Results for crystals that contain oxygen: minimum optical phonon frequency, maximum zone-centre phonon frequency without LO shift and density

We calculated minimum optical phonon frequency, maximum zone-centre phonon frequency without LO shift and density for 16 crystals that contain oxygen with MACE-MPA-0+D3(BJ) in MACE 0.3.16, and the results are collected in the table below. The average atomic mass needs no calculation of this kind, since the formula fixes it.

| crystal | structure | min. optical phonon at Γ (cm⁻¹) | max. phonon at Γ, no LO shift (cm⁻¹) | density (g/cm³) | mean atomic mass (u) |
|---|---|---|---|---|---|
| Si3As2O9 | P6_3/m | 63.9 | 1051.73 | 3.245 | 27.01 |
| BaSrNb4O12 | P2/m | −96.7 | 735.34 | 4.748 | 43.81 |
| Mg2Ge3O8 | C2/m | 160.0 | 728.36 | 4.800 | 30.35 |
| CaTi2SnO6 | P4/mmm | −181.0 | 797.63 | 4.927 | 35.05 |
| NbAlO4 | Pnc2 | 132.2 | 848.96 | 4.942 | 30.65 |
| Sc2GaInO6 | P-6m2 | −133.9 | 690.14 | 5.046 | 37.04 |
| NbI2O | C2 | 47.2 | 430.60 | 5.452 | 90.68 |
| Sr2TiPbO6 | I4/m | −71.5 | 723.58 | 6.510 | 52.63 |
| ZrHfSO3 | Pmm2 | 77.9 | 594.26 | 6.653 | 58.30 |
| Sr2Ta2O7 | Fd-3m | 44.3 | 804.71 | 7.037 | 59.01 |
| La3ReO8 | Cmcm | −81.7 | 802.44 | 7.180 | 60.91 |
| Ba2TaAlO6 | Fm-3m | 137.0 | 761.84 | 7.514 | 57.86 |
| Ba3Pb2O7 | I4/mmm | 49.8 | 550.08 | 7.536 | 78.20 |
| TiSn2Pb3O9 | Pm | −58.1 | 714.76 | 8.572 | 70.06 |
| PbGeO3 | Cmcm | 52.0 | 610.43 | 8.681 | 65.57 |
| HgO | P3_221 | 43.1 | 553.11 | 10.677 | 108.29 |

Of all the crystals listed, Mg2Ge3O8 has the highest minimum optical phonon frequency (160.0 cm⁻¹) and CaTi2SnO6 the lowest (−181.0 cm⁻¹). There is no obvious pattern connecting mean atomic mass with minimum optical phonon frequency in the table. Taking the 3 crystals that contain titanium as one group, their mean minimum optical phonon frequency is −103.5 cm⁻¹, while the rest of the table averages 38.1 cm⁻¹. If a frequency in the table is negative, it is really an imaginary frequency, and the structure it belongs to is not stable in this form. Whether all of these crystals can be made is not something these calculations reveal, and some of them have only been described on paper.